# Crystals that contain titanium: calculated density and density of states near the Fermi level

For 15 crystals that contain titanium, the density and density of states near the Fermi level were calculated with r2SCAN+SOC using the unnamed plane-wave code, and the results are collected in the following table. Unlike the other columns, the mean atomic mass does not come from the calculations. It is fixed by the formula of each crystal.

| crystal | density (g/cm³) | mean atomic mass (u) | DOS within 0.2 eV of the Fermi level (states/eV per atom) |
|---|---|---|---|
| TiW (Fd-3m) | 12.0 | 115.85 | 1.4 |
| TiTa2NbN4 (Pmm2) | 11.0 | 69.84 | 0.5 |
| TiTaC (P3m1) | 10.0 | 80.28 | 0.9 |
| Ti2Pd3WGe3 (Amm2) | 9.8 | 90.75 | 0.7 |
| TiMo (Cmmm) | 7.6 | 71.91 | 1.1 |
| TiTa2Si6 (C222) | 7.5 | 64.25 | 0.2 |
| Ti3In (P4/mmm) | 5.9 | 64.61 | 1.3 |
| ZrTi3N4 (I4/mmm) | 5.9 | 36.36 | 0.4 |
| TiVSi2Ge2 (F222) | 5.9 | 50.04 | 0.3 |
| ZrTiC2 (R-3m) | 5.8 | 40.78 | 0.1 |
| TiTaVAl5 (P4/mmm) | 5.6 | 51.83 | 0.4 |
| TiAl6W (P4/mmm) | 5.4 | 49.20 | 0.3 |
| TiMo2SiC4 (P3m1) | 5.3 | 39.49 | 0.2 |
| Ti2SiN (P6_3/mmc) | 4.7 | 34.46 | 0.3 |
| Ti3NbC4 (P-43m) | 4.4 | 35.57 | 0.4 |

On the whole, the density of states near the Fermi level follows the mean atomic mass, with crystals of higher mean atomic mass mostly showing a higher density of states near the Fermi level. Comparing TiTa2Si6 with ZrTi3N4 shows a departure from the tendency: TiTa2Si6 has the higher mean atomic mass (64.25 u versus 36.36 u) but the lower density of states near the Fermi level (0.2 states/eV per atom versus 0.4 states/eV per atom).

Separating the table into the 4 crystals that contain silicon and the rest gives mean values of the density of states near the Fermi level of 0.2 states/eV per atom and 0.7 states/eV per atom respectively. The two ends of the range in density of states near the Fermi level are marked by TiW, with 1.4 states/eV per atom, and by ZrTiC2, with 0.1 states/eV per atom.